Computed density and volume per atom for a set of crystals of space group I-42d

We compute the density and volume per atom of 9 crystals of space group I-42d with PET-MAD-S 1.6+D3(BJ), using UPET 0.3.1, and collect the results in the table below. Unlike the other columns, the mean atomic mass is not a calculated result. It follows from the formula alone.

```
crystal  mean atomic mass (u)  density (g/cm³)  volume per atom (Å³)
CO2                      14.7              3.3                   7.5
ZnSiP2                   38.9              3.5                  18.6
CdGeP2                   61.7              4.6                  22.1
LiGaTe2                  83.0              4.7                  29.2
MgCdTe2                  98.0              4.8                  33.7
CuInS2                   60.6              4.8                  20.9
In2AsP                   83.9              5.2                  26.6
InAlN2                   42.5              5.6                  12.6
CuBiS2                   84.2              5.9                  23.6
```

MgCdTe2 has the largest volume per atom in the table (33.7 Å³), and CO2 has the smallest volume per atom (7.5 Å³). The mean atomic mass and the volume per atom follow a common trend: where the mean atomic mass is higher, the volume per atom is usually larger too. CuBiS2 and LiGaTe2 illustrate a departure: the mean atomic mass is 84.2 u for CuBiS2 and 83.0 u for LiGaTe2, but the volume per atom of CuBiS2 (23.6 Å³) is smaller than that of LiGaTe2 (29.2 Å³).